**Table of band gaps for crystals of four elements**

We calculated the band gaps of 7 crystals of four elements. The method was revPBE, and the program was Quantum ESPRESSO. The results are in the table. Before these calculations, the structures were relaxed with rev-vdW-DF2. No calculation was needed for the mean atomic mass. The formula fixed it. Not all of these crystals are known to be makeable. Some exist only as calculations.

| crystal | band gap (eV) | mean atomic mass (u) |
|---|---|---|
| GeSb2Te2S2 (R3m) | 0.00 | 90.78 |
| AlFeBi2O6 (Pmm2) | 0.93 | 59.68 |
| LiCoPO4 (I-4) | 0.97 | 22.98 |
| Al2B4PN5 (Amm2) | 0.00 | 16.52 |
| Al2B4SbN5 (Amm2) | 0.00 | 24.08 |
| LiCoPO4 (R-3) | 0.62 | 22.98 |
| LiCoPO4 (Pnma) | 0.35 | 22.98 |

No clear pattern connected band gap with mean atomic mass among these crystals.